The table below lists the ionisation energy, electron affinity and band gap of 10 films that contain sodium, all calculated with HSE06@PBE in GPAW 26.7.0. For the crystal structures we relied on a previous relaxation done with PBEsol.

```
crystal	crystal structure	film	ionisation energy (eV)	electron affinity (eV)	band gap (eV)
NaSb(001)	P2_1/c	16.4 Å	3.725	2.526	1.2
Na2O(111)	–	13 Å, Na at the surface	4.352	1.315	3.0
NaLaO2(001)	I4_1/amd	8.5 Å	4.355	1.053	3.3
NaLiS2(010)	C2/m	9.2 Å	5.594	3.151	2.4
NaLiGa2Te4(100)	I-4	13.5 Å	5.788	3.518	2.3
Na3PS4(001)	I-43m	17.3 Å	6.441	2.989	3.5
NaBr(110)	rock salt	8.4 Å	6.897	2.072	4.8
NaCl(110)	rock salt	15.8 Å	7.279	1.592	5.7
KNaF2(11-20)	R-3m	7.0 Å	7.724	0.893	6.8
Na3YCl6(11-20)	R-3	14.1 Å	8.078	2.005	6.1
```

- In general, the ionisation energy and the band gap go up together, although not in every case.
- This does not hold for NaLiGa2Te4(100) and Na2O(111), though: the ionisation energy of NaLiGa2Te4(100) is higher (5.788 eV compared with 4.352 eV), yet its band gap is smaller than that of Na2O(111) (2.3 eV compared with 3.0 eV).
- KNaF2(11-20) comes out with the largest band gap in the table, 6.8 eV, while NaSb(001) has the smallest, 1.2 eV.